## A table of mean nearest-neighbour distance and band gap for crystals that contain potassium

Below you will find 9 crystals that contain potassium. Their mean nearest-neighbour distance and band gap were calculated with PBE, and Quantum ESPRESSO was the program used.

| crystal | mean nearest-neighbour distance (Å) | band gap (eV) |
|---|---|---|
| KLi7O4 (P-43m) | 2.089 | 3.89 |
| RbKCa2F6 (Fm-3m) | 2.432 | 6.28 |
| K2NaAlF6 (Fm-3m) | 2.104 | 6.83 |
| K2PtH6 (Fm-3m) | 1.934 | 4.01 |
| KCl (CsCl type) | 3.309 | 4.86 |
| KLaCrO4 (Cmcm) | 2.098 | 0.00 |
| K5Br4Cl (I4/mmm) | 3.269 | 4.40 |
| K2LiAlF6 (Fm-3m) | 2.073 | 7.44 |
| K2PbO3 (Cmc2_1) | 2.319 | 1.32 |

- Looking down the column, KCl has the largest mean nearest-neighbour distance in the table (3.309 Å), while K2PtH6 has the smallest (1.934 Å).
- It is worth checking whether mean nearest-neighbour distance and band gap are related. For these crystals, no clear link can be seen.
- Even with almost the same mean nearest-neighbour distance, 2.089 Å for KLi7O4 and 2.098 Å for KLaCrO4, these two crystals differ clearly in band gap, at 3.89 eV and 0.00 eV.

Measured band gaps are usually larger than those calculated with PBE. Whether all of these crystals can be made is not something these calculations show. Some of them exist only on paper.